This table holds calculated values of the density of states near the Fermi level and defect formation energy for 9 point defects in crystals that contain sulfur. The calculations were done in GPAW 26.7.0 at the PBE level.

```
crystal        crystal structure                                             defect  DOS within 0.4 eV of the Fermi level (states/eV per atom)  defect formation energy (eV)
Ta5AuS                     F-43m                   S interstitial, cell of 29 atoms                                                      0.583                        -0.082
Ni3S4                      Fd-3m                   S interstitial, cell of 29 atoms                                                      0.581                         2.651
NbSF2                     P4/mmm                        S vacancy, cell of 31 atoms                                                      0.577                         2.606
CoNi2S4                   spinel                Ni-on-Co antisite, cell of 28 atoms                                                      0.562                         0.027
CuS2                        Pa-3                   O interstitial, cell of 25 atoms                                                      0.456                         0.042
Cu2MoSnS6                     R3         Cu vacancy (3-fold site), cell of 29 atoms                                                      0.422                         1.172
Hf6Ta2TeSe14S                  –  Hf vacancy (site 3 of 4), sheet, cell of 23 atoms                                                      0.280                         4.875
In2SN                       R-3m                  S-on-N antisite, cell of 28 atoms                                                      0.259                        -1.098
Cd2SeS                      R-3m                        S vacancy, cell of 27 atoms                                                      0.126                         1.619
```

If we compare the defect formation energy with the density of states near the Fermi level, no consistent pattern appears for these crystals. For the defect formation energy, the two extremes are the Hf vacancy in Hf6Ta2TeSe14S, at 4.875 eV, and the S-on-N antisite in In2SN, at -1.098 eV. All defects considered here are neutral. Their energies are given for atoms exchanged with the pure elements.